# Computed formation energy, volume per atom and density for crystals of space group I4/m

The data set covers 10 crystals of space group I4/m. For each of them it gives the formation energy, volume per atom and density, calculated with PET-OMat-S using UPET 0.3.1.

```
crystal    formation energy (eV/atom)  volume per atom (Å³)  density (g/cm³)
Fe4W                           0.1137                 11.57            11.69
Nb4C5                         −0.0504                 12.27             6.49
Tl2Te5                        −0.0535                 37.45             6.63
Li4InH4                       −0.2371                 10.64             2.54
In2Te5                        −0.2424                 36.89             5.58
Ga2Te5                        −0.2465                 33.96             5.43
Co4NiSi10                     −0.4455                 12.83             4.96
AlPd4                         −0.5189                 14.97            10.04
Ta4N5                         −1.1420                 11.29            12.97
Y4ScAs5                       −1.5042                 24.00             5.36
```

Sorting the entries by volume per atom does not put them in any recognisable order of formation energy. Along Ga2Te5 33.96 Å³, In2Te5 36.89 Å³, Tl2Te5 37.45 Å³, where one element moves down its group of the periodic table, the volume per atom goes up at every step.